# Results for crystals that contain lead: density and volume per atom

The following table holds density and volume per atom of 7 crystals that contain lead, as computed with PBEsol+D3(BJ)+ATM in GPAW 26.7.0. The column of mean atomic mass comes from the chemical formula alone.

```
crystal,density (g/cm³),volume per atom (Å³),mean atomic mass (u)
PbTe (rock salt),8.7,31.90,167.40
CsPbBr3 (cubic perovskite),5.0,38.80,115.96
CsPbCl3 (cubic perovskite),4.3,34.13,89.29
HfPbO3 (cubic perovskite),10.4,13.83,86.74
PbF2 (fluorite),8.2,16.53,81.73
BaPbO3 (cubic perovskite),8.5,15.35,78.51
PbZrO3 (cubic perovskite),8.3,13.91,69.28
```

The volume per atom is largest for CsPbBr3 (38.80 Å³) and smallest for HfPbO3 (13.83 Å³). The density and the volume per atom tend to move in opposite directions: a higher density usually comes with a smaller volume per atom. Not every pair follows the pattern. For PbTe and PbZrO3, the densities are 8.7 g/cm³ and 8.3 g/cm³, so PbTe has the higher density, yet the volumes per atom are 31.90 Å³ and 13.91 Å³, and the volume per atom of PbTe is the larger one. PbTe has more volume per atom than PbZrO3 and still comes out denser. Its atoms weigh 167.40 u on average, against 69.28 u in PbZrO3. Since density is mean atomic mass over volume per atom, this difference in mass decides the comparison. The 3 crystals that contain oxygen have a mean volume per atom of 14.36 Å³. The others average 30.34 Å³.